The table holds calculated volume per atom and density. It covers 20 crystals that contain palladium. The calculations used r2SCAN in VASP. Mean atomic mass comes from the chemical formula alone, not from the calculations.

```
crystal         structure  mean atomic mass (u)  volume per atom (Å³)  density (g/cm³)
Pd2Sb2TeSe           P2_1                   110                  23.0            7.992
In7Au4Pd            P-43m                   142                  22.9           10.251
SmGa3Pd             I-4m2                    93                  19.2            8.040
NiCuPd2Sn4           C2/m                   101                  19.0            8.860
Pd3PtS4              Fmmm                    80                  18.8            7.095
YbPd5              P6/mmm                   118                  17.6           11.080
Au3Pd3Sn2            Pmm2                   143                  17.4           13.682
LuPd2Si2           I4/mmm                    89                  16.6            8.904
Pd3PtSiGe3           Imm2                    95                  15.4           10.224
PdPtSi       half-Heusler                   110                  15.4           11.861
ZrPdF6                R-3                    39                  15.0            4.301
Co4NiPdS8           F-43m                    47                  14.9            5.224
MnGaPd2           Heusler                    84                  14.6            9.566
PdIrSi2            Pmc2_1                    89                  14.5           10.126
CoNi2Pd3Si3         I-4m2                    64                  14.2            7.527
SrPdO2             P4/mmm                    57                  14.2            6.626
CoPdGe             P4/nmm                    79                  13.6            9.717
NiPdGe              P-62m                    79                  13.5            9.730
PdF3                 R-3c                    41                  13.1            5.196
Li2PdH2            I4/mmm                    24                   9.7            4.174
```

- There is a positive tendency. Where the volume per atom is larger, the mean atomic mass is mostly higher too.
- Compare ZrPdF6 and CoPdGe. The volume per atom of ZrPdF6 is larger: 15.0 Å³ against 13.6 Å³. But its mean atomic mass is lower: 39 u against 79 u.
- Of all entries, Pd2Sb2TeSe has the largest volume per atom: 23.0 Å³. At the other end is Li2PdH2, with 9.7 Å³.